## Computed maximum shift of a host atom and outward shift of the neighbours for a set of point defects in crystals that contain tin

We calculate the maximum shift of a host atom and outward shift of the neighbours of 12 point defects in crystals that contain tin with MACE-MPA-0+D3(BJ), using MACE 0.3.16, and collect the results in the table below.

| crystal | crystal structure | defect | max. shift of a host atom (Å) | mean outward shift of neighbours (Å) |
|---|---|---|---|---|
| SiSnC2 | P3m1 | Si vacancy (site 2 of 2), cell of 31 atoms | 0.903 | 0.46 |
| HfSnO4 | Cmmm | O vacancy (next to 2 Hf and 1 Sn), +3% biaxial strain in the (001) plane, cell of 23 atoms | 0.751 | −0.14 |
| SiGe2SnO8 | Cmm2 | O vacancy (next to 1 Ge, 1 Si and 1 Sn), cell of 23 atoms | 0.396 | −0.05 |
| MgZnSn2O6 | R3 | Sn vacancy (site 2 of 2), cell of 39 atoms | 0.293 | 0.17 |
| TiSnSe2S2 | P3m1 | Se vacancy (next to 3 Ti), cell of 23 atoms | 0.228 | 0.21 |
| Si2SnC3 | P3m1 | C-on-Si antisite (site 2 of 2), cell of 24 atoms | 0.211 | −0.20 |
| Sn4SeS7 | R3m | S-on-Sn antisite (next to 5 S and 1 Se), cell of 24 atoms | 0.160 | −0.14 |
| SnSeS | P3m1 | Sn-on-S antisite (site 1 of 2), cell of 24 atoms | 0.128 | −0.04 |
| Ba2TiSnO6 | Amm2 | Sn-on-Ti antisite, cell of 40 atoms | 0.123 | 0.10 |
| Mg4Si2GeSnN8 | P1 | Ge-on-Si antisite (site 1 of 2), cell of 32 atoms | 0.121 | 0.10 |
| GeSnO4 | P-42_1m | Ge vacancy, cell of 23 atoms | 0.114 | 0.06 |
| PtSnSe2S2 | P2/m | S-on-Se antisite, cell of 24 atoms | 0.038 | −0.02 |

This set of crystals shows no clear link between outward shift of the neighbours and maximum shift of a host atom. Of all entries, the Si vacancy in SiSnC2 shows the largest maximum shift of a host atom (0.903 Å) and the S-on-Se antisite in PtSnSe2S2 the smallest (0.038 Å).